**Computed minimum direct gap and electron affinity for films that contain tin**

Below, 9 films that contain tin are listed together with their minimum direct gap and electron affinity. All values were computed in SIESTA 5.4.2 with PBE.

| crystal | crystal structure | film | minimum direct gap (eV) | electron affinity (eV) |
|---|---|---|---|---|
| BaSnO2(010) | P2_1/c | 10.9 Å | 2.22 | 0.902 |
| Sr2HfSnO6(100) | I4/m | 5.8 Å | 3.05 | 2.103 |
| Mg2Sn(111) | antifluorite | 15.7 Å | 0.82 | 2.839 |
| Sn2Pb3S5(010) | C2/m | 8.4 Å | 1.22 | 3.306 |
| Si2Sn(11-20) | P3m1 | 8.3 Å, H-capped | 1.26 | 3.358 |
| Si2GeSn(11-20) | R3m | 8.2 Å, H-capped | 1.19 | 3.368 |
| PbSnS2(10-10) | R-3m | 4.8 Å | 0.78 | 4.030 |
| Sn2SeS(100) | Pmn2_1 | 6.2 Å | 0.94 | 4.190 |
| SnGeSiC(11-20) | P3m1 | 7.4 Å | 0.18 | 4.316 |

- Minimum direct gap and electron affinity are negatively correlated in this set: crystals whose minimum direct gap is larger mostly have a smaller electron affinity.
- The trend does not hold for Si2Sn(11-20) and Mg2Sn(111). Although the minimum direct gap of Si2Sn(11-20), 1.26 eV, is larger than that of Mg2Sn(111), 0.82 eV, the electron affinity of Si2Sn(11-20) (3.358 eV) is larger than that of Mg2Sn(111) (2.839 eV).
- Separating the 3 crystals that contain sulfur from the others gives mean electron affinities of 3.842 eV and 2.814 eV, respectively.
- SnGeSiC(11-20) and BaSnO2(010) mark the two ends of the electron affinity range, at 4.316 eV and 0.902 eV respectively.